**Substitution energy and distance to the site's neighbours computed for point defects in crystals that contain arsenic**

This table contains calculated values of the substitution energy and distance to the site's neighbours for 14 point defects in crystals that contain arsenic. The calculations were made with PBEsol in VASP.

| crystal | crystal structure | defect | substitution energy (eV) | mean distance to neighbours (Å) |
|---|---|---|---|---|
| NbAs | I4_1md | Zr-doped, cell of 36 atoms | −0.610 | 2.654 |
| Ga3AsPN | P3m1 | Se-doped, cell of 24 atoms | −0.440 | 2.477 |
| ZrRuAs | P-62m | Sc-doped, cell of 27 atoms | −0.224 | 3.045 |
| GaIn3As4 | Amm2 | S-doped, cell of 32 atoms | −0.176 | 2.644 |
| Al2AsP | R3m | Se-doped, cell of 52 atoms | 0.032 | 2.523 |
| Na3AsS4 | I-43m | Sn-doped, cell of 32 atoms | 0.358 | 2.396 |
| In5As2P3 | R3m | Sb-doped, cell of 30 atoms | 0.483 | 2.762 |
| RuAs2 | Pnnm | Mn-doped, cell of 24 atoms | 0.630 | 2.412 |
| AlGa2As2N | Imm2 | Sn-doped, cell of 30 atoms | 1.119 | 2.550 |
| Ga2AsN | R3m | C-doped, cell of 28 atoms | 1.140 | 2.045 |
| AlIn2AsP2 | P3m1 | Si-doped, cell of 24 atoms | 1.310 | 2.543 |
| Al3Ga3As4P2 | P3m1 | Sn-doped, cell of 36 atoms | 1.418 | 2.597 |
| Nb4As3P | C2 | W-doped, cell of 32 atoms | 1.433 | 2.563 |
| Ca3AsCl3 | Pm-3m | Se-doped, cell of 28 atoms | 2.362 | 2.813 |

Sorting by the substitution energy does not bring the distance to the site's neighbours into any recognisable order.

Only neutral defects are considered, and the pure elements serve as the source and sink of the exchanged atoms.